Calculated mean nearest-neighbour distance and work function of films with (010) faces that contain molybdenum

Here we compare 11 films with (010) faces that contain molybdenum by their mean nearest-neighbour distance and work function. The values are not measured but calculated, with PBEsol in GPAW 26.7.0.

```
crystal,crystal structure,film,mean nearest-neighbour distance (Å),work function (eV)
TiMoSi2(010),P-6m2,7.3 Å,2.5078,3.823
ZrTiMo2C4(010),C2/m,7.7 Å,2.0747,3.842
NbWMo3C5(010),–,"14 Å, Nb at the surface",2.1507,3.953
WMoSi2Ge2(010),–,"8 Å, Ge at the surface",2.6013,4.423
W2MoSi4Ge2(010),C2/m,9.1 Å,2.5427,4.443
NbW2Mo2(010),Fmmm,9.0 Å,2.6792,4.636
TiMo(010),Cmmm,11.6 Å,2.6441,4.692
TiNbMo2(010),–,"9 Å, Nb at the surface",2.6452,4.769
TiMo2S4(010),C2/m,6.3 Å,2.3360,4.795
TaMo(010),Cmmm,6.9 Å,2.7209,4.841
W3Mo(010),Immm,6.7 Å,2.6660,4.889
```

On the whole, the mean nearest-neighbour distance is larger where the work function is larger, though the tendency is not without exceptions. An exception is TiMo2S4(010): its work function is larger than that of WMoSi2Ge2(010) (4.795 eV against 4.423 eV), yet its mean nearest-neighbour distance is smaller (2.3360 Å against 2.6013 Å). Looking down the column for work function, we find the largest value for W3Mo(010) (4.889 eV) and the smallest for TiMoSi2(010) (3.823 eV).